**Electron affinity and ionisation energy for a set of sheets that contain selenium**

For 9 sheets that contain selenium we computed the electron affinity and ionisation energy at the LDA level in SIESTA 5.4.2. The results are given in the following table. We took structures that had already been relaxed with rev-vdW-DF2.

```
crystal,form,electron affinity (eV),ionisation energy (eV)
Sc2Ge2Se5,2 layers,5.2,6.1
Sb2Se3,2 layers,4.6,5.3
MnGeP2Se6,2 layers,4.5,5.1
MoSe2,4 layers,4.4,5.4
WTeSe,2 layers,4.0,5.1
SnSe,3 layers,3.9,4.6
GeSe,3 layers,3.9,4.8
Ge2SeS,3 layers,3.8,4.9
W2Te3Se,2 layers,3.8,4.8
```

Broadly speaking, the crystals whose electron affinity is larger are also the ones whose ionisation energy is higher. The trend does not hold for SnSe and Ge2SeS. The electron affinity is 3.9 eV for SnSe and 3.8 eV for Ge2SeS, while the ionisation energy is 4.6 eV for SnSe, which is lower than the 4.9 eV of Ge2SeS.